### Calculated effective electron mass, volume per atom and band gap for crystals of space group C2/c

This page lists the effective electron mass, volume per atom and band gap of 12 crystals of space group C2/c. I calculated all values with PBE in VASP.

```
crystal   electron mass (mₑ)  volume per atom (Å³)  band gap (eV)
CO2                     1.09                 7.974          6.890
Li4B2O5                 0.75                 9.133          4.938
Li2HfO3                 0.72                10.152          4.436
LiTaO3                  2.50                12.399          4.168
Zr3HfO8                 0.85                11.468          4.118
Y2GeO5                  0.47                14.576          4.099
Li2ZrO3                 0.77                10.362          3.920
Li6Hf2S7                0.87                18.581          1.900
GaAuO3                  0.98                12.734          1.296
InAuO3                  1.03                14.276          1.124
Zn2As3I                 0.24                24.348          0.945
TaBiSe4                 0.38                32.777          0.497
```

The largest band gap in the table belongs to CO2 (6.890 eV), the smallest to TaBiSe4 (0.497 eV). I see a general tendency for a larger band gap to go with a smaller volume per atom.

LiTaO3 does not fit the trend. Compared with Li2ZrO3, its band gap is larger (4.168 eV against 3.920 eV), while its volume per atom is larger (12.399 Å³ against 10.362 Å³). A further case is Y2GeO5 compared with GaAuO3. Its band gap is larger (4.099 eV versus 1.296 eV), and still the volume per atom comes out larger for Y2GeO5, at 14.576 Å³ against 12.734 Å³ for GaAuO3. For the crystals that contain oxygen, 9 in all, the band gap averages 3.888 eV. For the remaining ones it averages 1.114 eV.

I expect the PBE band gaps to be on the small side, since PBE usually gives smaller gaps than measurement.